**Calculated maximum shift of a host atom and outward shift of the neighbours for point defects in crystals that contain nickel**

Below are the maximum shift of a host atom and outward shift of the neighbours of 18 point defects in crystals that contain nickel. None of these numbers are measured. They come from r2SCAN calculations done in the unnamed plane-wave code.

```
crystal      crystal structure                                                       defect  max. shift of a host atom (Å)  mean outward shift of neighbours (Å)
LiNiP2O7                    C2                                  P vacancy, cell of 32 atoms                           1.23                                -0.145
NiBi                 NiAs type                          Bi-on-Ni antisite, cell of 32 atoms                           0.28                                 0.222
MgNi4S8                   R-3m                    S vacancy (3-fold site), cell of 25 atoms                           0.28                                 0.166
Ni7PdSi4Ge4                 Pm  Pd-on-Ge antisite (next to 6 Ni and 2 Si), cell of 32 atoms                           0.22                                 0.078
NiSi                     P2_13                                 Ni vacancy, cell of 31 atoms                           0.15                                -0.073
NiPdSi2                 Pmn2_1                          Pd-on-Ni antisite, cell of 32 atoms                           0.14                                 0.060
ZnNi2Ge                Heusler                                 Ni vacancy, cell of 31 atoms                           0.14                                -0.073
Ni3PtSi4                    Pm            Pt-on-Ni antisite (site 3 of 3), cell of 32 atoms                           0.14                                 0.067
CoNiSi4                   R-3m                          Si-on-Ni antisite, cell of 24 atoms                           0.10                                 0.095
NiMoP2                P6_3/mmc                           P-on-Mo antisite, cell of 32 atoms                           0.08                                -0.037
Th2Ni17               P6_3/mmc           Ni-on-Th antisite (18-fold site), cell of 38 atoms                           0.08                                -0.035
MnZnNi6                 P4/mmm                   Ni vacancy (site 1 of 2), cell of 31 atoms                           0.06                                -0.018
NiCuPd4Sn2                Pmmm                          Pd-on-Sn antisite, cell of 32 atoms                           0.06                                -0.007
SrNi2Ge               P6_3/mmc                          Ni-on-Ge antisite, cell of 32 atoms                           0.04                                -0.019
Co3NiSi8                  Cmmm  Ni-on-Si antisite (next to 2 Co and 2 Ni), cell of 24 atoms                           0.03                                 0.032
Mg3HfNi8                   R3m                   Ni vacancy (site 2 of 4), cell of 35 atoms                           0.03                                -0.009
NiCu2                     Immm                                 Ni vacancy, cell of 26 atoms                           0.02                                -0.014
TaNi5                    F-43m                  Ni vacancy (16-fold site), cell of 23 atoms                           0.02                                 0.004
```

The largest outward shift of the neighbours in the table belongs to the Bi-on-Ni antisite in NiBi (0.222 Å), and the smallest to the P vacancy in LiNiP2O7 (-0.145 Å). In this table there is no clear relation between the maximum shift of a host atom and the outward shift of the neighbours.